### Calculated densities of states near the Fermi level of crystals of two elements

With PBE in SIESTA, the densities of states near the Fermi level were calculated for 9 crystals of two elements. The table collects the results. The column for mean atomic mass comes straight from the formula of each crystal, not from the calculations.

| crystal | mean atomic mass (u) | DOS within 0.2 eV of the Fermi level (states/eV per atom) |
|---|---|---|
| W5Mo2 (C2/m) | 158.73 | 0.505 |
| Ag3Pt (Cu3Au type) | 129.67 | 0.278 |
| Ta2N (CdI2 type) | 125.30 | 0.400 |
| WP (Pnma) | 107.41 | 0.409 |
| PdGe (P2_13) | 89.53 | 0.301 |
| CaGa2 (P6_3/mmc) | 59.84 | 0.134 |
| Ti2N (I4_1/amd) | 36.58 | 0.433 |
| Mg3Sc (Cu3Au type) | 29.47 | 0.921 |
| TiC2 (P6/mmm) | 23.96 | 0.341 |

The highest density of states near the Fermi level in the table belongs to Mg3Sc, at 0.921 states/eV per atom, and the lowest to CaGa2, at 0.134 states/eV per atom. Knowing the density of states near the Fermi level of a crystal here says little about its mean atomic mass.